## Shear modulus, density and Poisson's ratio of crystals that contain potassium

Calculations with PET-OMat-S in UPET give the shear modulus, density and Poisson's ratio of the 6 crystals that contain potassium listed in the table below.

```
crystal                   shear modulus (GPa)  density (g/cm³)  Poisson's ratio
Rb2KAsF6 (Fm-3m)                         11.7             3.35           0.3374
KPbP (Imma)                              13.6             5.31           0.3035
KMgF3 (cubic perovskite)                 42.8             3.00           0.2366
KSnAs (P6_3mc)                           14.4             3.93           0.2448
KMgAs (P4/nmm)                           17.7             2.78           0.2228
K2NbBiO6 (P4/mmm)                        85.8             5.47           0.1911
```

A higher shear modulus mostly goes together with a lower Poisson's ratio in this table, although some crystals depart from this. Compare KMgF3 with KMgAs. The shear modulus is 42.8 GPa for KMgF3 and 17.7 GPa for KMgAs, so that of KMgF3 is higher. Even so, the Poisson's ratio of KMgF3, 0.2366, is higher than that of KMgAs, 0.2228. Of all the crystals in the table, K2NbBiO6 has the highest shear modulus, 85.8 GPa, and Rb2KAsF6 the lowest, 11.7 GPa.